Crystals of space group P3m1: computed shear modulus and elastic constant C33

The calculations covered 20 crystals of space group P3m1. They were done in UPET with PET-MAD-S 1.6. The table records the shear modulus and elastic constant C33 for each.

| crystal | shear modulus (GPa) | C33 (GPa) |
|---|---|---|
| InAuPdSn | 23.6 | 157.09 |
| ZnSiBi2 | 18.8 | 75.44 |
| ZnSnAs2 | 30.3 | 113.01 |
| AgAuPd2Sn | 18.5 | 185.98 |
| LaScAlN3 | 82.5 | 381.57 |
| NbW3CN3 | 138.6 | 632.12 |
| Al2CuPt | 49.1 | 264.94 |
| GaIn2Sb2P | 24.9 | 96.56 |
| Mg5HgTe3S3 | 16.2 | 74.22 |
| Ga2InSbP2 | 30.1 | 131.68 |
| Nb2VCN2 | 193.7 | 719.99 |
| MgGeN2 | 83.7 | 311.12 |
| Nb5MoB3C3 | 97.3 | 338.59 |
| RuWC2 | 16.5 | 416.54 |
| Al2InP3 | 39.6 | 148.25 |
| Ga2InAsN2 | 49.2 | 223.60 |
| GaIn2Sb2As | 25.0 | 95.60 |
| Li2CuN | 38.3 | 219.80 |
| In3Au7Sn2Bi3 | 3.4 | 64.11 |
| Hf2TaSi3C6 | 88.6 | 421.39 |

Nb2VCN2 had the highest shear modulus in the table, 193.7 GPa. In3Au7Sn2Bi3 had the lowest, 3.4 GPa. We saw a tendency in the table. Where the shear modulus was higher, the elastic constant C33 was mostly higher too. An exception appeared with Al2InP3. Its shear modulus of 39.6 GPa exceeded the 16.5 GPa of RuWC2. Its elastic constant C33 of 148.25 GPa was nonetheless lower than that of RuWC2, which was 416.54 GPa. Mg5HgTe3S3 and RuWC2 had nearly the same shear modulus, 16.2 GPa and 16.5 GPa. Their elastic constant C33 differed clearly: 74.22 GPa against 416.54 GPa.